# Calculated band gap and formation energy of crystals that contain cadmium

The table below holds 10 crystals that contain cadmium. Its columns give the band gap and formation energy. The values come from calculations with PBEsol in Quantum ESPRESSO 7.5. The mean atomic mass is not a calculated result. It follows directly from the formula.

```
crystal,structure,band gap (eV),mean atomic mass (u),formation energy (eV/atom)
Cd3HgTeS3,Cm,0.0,95.20,-0.4282
CdGeAs2,I-42d,0.0,83.72,-0.0496
CdNiTeSe,R3m,0.0,94.42,-0.0777
SrCd2S3,Cmmm,0.0,68.10,-0.8542
CdSiP2,R3m,0.0,50.61,0.0048
CdHgSnSe2S2,C2,0.7,93.40,-0.3576
CdPbO2,P2_1/m,0.9,87.90,-0.9412
MgCd2Te2Se,Cm,1.0,97.22,-0.5897
Mg2ZnCd2Te5,R3m,1.0,97.68,-0.5402
MgZn2CdGe2O8,Imm2,1.3,38.62,-1.7183
```

Look at the formation energy and the band gap side by side. Where the formation energy is higher, the band gap is mostly smaller. Compare CdHgSnSe2S2 with SrCd2S3. The formation energy of CdHgSnSe2S2 is higher, -0.3576 eV/atom against -0.8542 eV/atom. But the band gap of CdHgSnSe2S2 is larger, 0.7 eV against 0.0 eV. Among the crystals that contain magnesium, 3 in all, the mean formation energy is -0.9494 eV/atom. Among the remaining ones it is -0.3862 eV/atom. The formation energy is highest for CdSiP2 (0.0048 eV/atom). It is lowest for MgZn2CdGe2O8 (-1.7183 eV/atom).